Calculations with PBE in VASP 6.6.1 gave the mean nearest-neighbour distance and work function of 17 films that contain lithium, which are collected in this table.

| crystal | crystal structure | film | mean nearest-neighbour distance (Å) | work function (eV) |
|---|---|---|---|---|
| LiZn3(0001) | P6_3/mmc | 6.6 Å | 2.7439 | 4.18 |
| Li2Mg2Cd(110) | – | 9 Å, Cd at the surface | 2.9657 | 3.96 |
| LiMg2Ag(110) | Heusler | 9.4 Å | 2.8405 | 3.87 |
| CaLiMg2(110) | P4/mmm | 5.1 Å | 3.1386 | 2.85 |
| LiPd2Sn(110) | – | 9 Å, Sn at the surface | 2.6711 | 4.25 |
| LiCu3(100) | I4/mmm | 5.5 Å | 2.4899 | 3.95 |
| Li2MgCd(110) | Heusler | 9.5 Å | 2.9134 | 3.49 |
| LiMg2(10-10) | R32 | 9.5 Å | 3.0512 | 3.28 |
| LiMnNi(110) | – | 8 Å, Li at the surface | 2.4655 | 3.47 |
| Li2Au3Sn(010) | C2/m | 6.3 Å | 2.7473 | 3.78 |
| LiCoO2(11-20) | P6_3mc | 5.7 Å | 1.8642 | 4.67 |
| LiNi2AgP2(100) | – | 8 Å, Ag at the surface | 2.3123 | 4.93 |
| LiAg(110) | – | 11 Å, Li at the surface | 2.7081 | 3.52 |
| Sr2LiAg3(110) | – | 8 Å, Li at the surface | 2.9510 | 2.68 |
| Li3Mg2(100) | C2/m | 14.4 Å | 2.9250 | 3.64 |
| Li2Mg2Sc(110) | – | 9 Å, Sc at the surface | 2.9534 | 3.31 |
| LiCdNi2P2(100) | – | 8 Å, Cd at the surface | 2.3536 | 4.53 |

The largest work function in the table, 4.93 eV, was found for LiNi2AgP2(100). The smallest, 2.68 eV, was found for Sr2LiAg3(110). Where the mean nearest-neighbour distance was larger, the work function was usually smaller. The tendency did not hold for Li2Mg2Cd(110) and LiMnNi(110). Li2Mg2Cd(110) had a mean nearest-neighbour distance of 2.9657 Å and a work function of 3.96 eV, while LiMnNi(110) had 2.4655 Å and 3.47 eV, so the larger mean nearest-neighbour distance came with the larger work function.